### Calculated values of density and mean nearest-neighbour distance for crystals with the half-Heusler structure

We calculated the density and mean nearest-neighbour distance of 7 crystals with the half-Heusler structure with TM as implemented in VASP, and the values are collected in the table. The mean atomic mass in the table was obtained from the chemical formula and was not a result of the calculations.

```
crystal,density (g/cm³),mean atomic mass (u),mean nearest-neighbour distance (Å)
LiGaC,4.9,29.6,2.14
MgScGa,3.5,46.3,2.77
InNiBi,10.0,127.5,2.74
LiTlC,8.8,74.4,2.39
LiInC,5.8,44.6,2.32
InNiSn,8.5,97.4,2.65
LiAlC,2.6,15.3,2.11
```

The mean nearest-neighbour distance was largest for MgScGa (2.77 Å) and smallest for LiAlC (2.11 Å). The mean atomic mass tended to be higher where the mean nearest-neighbour distance was larger, with some exceptions. An exception was MgScGa, whose mean nearest-neighbour distance of 2.77 Å exceeded the 2.65 Å of InNiSn, while its mean atomic mass of 46.3 u was lower than the 97.4 u of InNiSn. The mean nearest-neighbour distance rose steadily down the group, as shown by the series LiAlC 2.11 Å, LiGaC 2.14 Å, LiInC 2.32 Å, LiTlC 2.39 Å.